## Table of maximum zone-centre phonon frequency without LO shift, elastic constant C11 and shear modulus for crystals of space group I-4 that contain nitrogen

For 11 crystals of space group I-4 that contain nitrogen we computed the maximum zone-centre phonon frequency without LO shift, elastic constant C11 and shear modulus with PET-MAD-S 1.6 in UPET 0.3.1, and the results are collected in the table.

| crystal | max. phonon at Γ, no LO shift (cm⁻¹) | C11 (GPa) | shear modulus (GPa) |
|---|---|---|---|
| Si5CN8 | 1001 | 419 | 175.32 |
| Si5PbN8 | 1031 | 349 | 117.37 |
| AlGa4N5 | 709 | 318 | 115.32 |
| Zn2GaPN4 | 868 | 282 | 107.64 |
| MgGa2GeN4 | 711 | 254 | 104.72 |
| HfSi5N8 | 986 | 311 | 93.20 |
| Mg2SiSnN4 | 785 | 227 | 86.07 |
| ScAl2InN4 | 704 | 242 | 80.05 |
| YAl2InN4 | 703 | 231 | 63.95 |
| Ga5Sb4N | 486 | 99 | 35.66 |
| MgGePb2N4 | 692 | 184 | 23.51 |

If you compare two crystals from the table, the one with the higher elastic constant C11 usually also has the higher shear modulus. Compare HfSi5N8 with Zn2GaPN4. Although HfSi5N8 has a higher elastic constant C11 (311 GPa versus 282 GPa), its shear modulus is lower (93.20 GPa versus 107.64 GPa).

The highest elastic constant C11 belongs to Si5CN8 (419 GPa), the lowest elastic constant C11 to Ga5Sb4N (99 GPa). For the 4 crystals that contain silicon, the elastic constant C11 averages 326 GPa, compared with 230 GPa for all the others.